**Lattice parameter c and mean nearest-neighbour distance across crystals of space group Imm2 that contain selenium**

This table gives lattice parameter c and mean nearest-neighbour distance for 11 crystals of space group Imm2 that contain selenium. Calculations done in VASP at the r2SCAN+rVV10 level. Mean atomic mass is not a calculated result. It follows from the formula.

| crystal | c (Å) | mean nearest-neighbour distance (Å) | mean atomic mass (u) |
|---|---|---|---|
| Ta2WMoSe8 | 5.863 | 2.56 | 106 |
| WMoSn2Se8 | 6.125 | 2.63 | 96 |
| TaW3Se8 | 5.787 | 2.54 | 114 |
| WMo3Se2S6 | 5.553 | 2.42 | 68 |
| WMo3Se8 | 5.731 | 2.53 | 92 |
| VMo3Se8 | 5.752 | 2.51 | 81 |
| TaMo3Se8 | 5.810 | 2.54 | 92 |
| Nb2WMoSe8 | 5.866 | 2.56 | 91 |
| TiMo3Se8 | 5.823 | 2.53 | 81 |
| Cd3Te2Se | 6.365 | 2.71 | 112 |
| ReMo3Se8 | 5.745 | 2.52 | 92 |

Lattice parameter c and mean nearest-neighbour distance tend to rise together here. There are exceptions. Compare VMo3Se8 and WMo3Se8. VMo3Se8 has the larger lattice parameter c, 5.752 Å against 5.731 Å. But its mean nearest-neighbour distance is smaller, 2.51 Å against 2.53 Å. Cd3Te2Se has the largest lattice parameter c in the table, 6.365 Å. WMo3Se2S6 has the smallest, 5.553 Å.

Some of these crystals exist only on paper. Whether all of them can be made is not shown by these calculations.